Using GPAW at the PBE level, we computed the volume per atom, maximum zone-centre phonon frequency without LO shift and minimum optical phonon frequency of 8 crystals of three elements. The table collects these results.

```
crystal  structure  volume per atom (Å³)  max. phonon at Γ, no LO shift (cm⁻¹)  min. optical phonon at Γ (cm⁻¹)
TaNbMo2    Heusler                 16.82                                238.43                              182
Si2PbC3       Imm2                 12.74                                824.25                              154
WMoSi4      P4/nmm                 13.66                                435.51                               98
KTl2Bi     Heusler                 33.88                                113.75                               54
TlSbTe2       R-3m                 34.46                                128.72                               38
Cu2GeO2       C2/c                 13.36                                563.19                               34
ScInSe3   P6_3/mmc                 27.33                                295.85                               31
SnC3O8        C2/m                 11.42                               1029.78                             -850
```

Crystals with a larger volume per atom mostly have a lower maximum zone-centre phonon frequency without LO shift, although this is a tendency rather than a strict rule. Compare TlSbTe2 with KTl2Bi. Although TlSbTe2 has the larger volume per atom of the two (34.46 Å³ against 33.88 Å³), its maximum zone-centre phonon frequency without LO shift of 128.72 cm⁻¹ is higher than the 113.75 cm⁻¹ of KTl2Bi. No crystal in the table exceeds TlSbTe2 in volume per atom (34.46 Å³), and none falls below SnC3O8 (11.42 Å³). The phonon frequencies listed here include negative numbers. These should be read as imaginary frequencies, which mean that this form of the structure is not stable.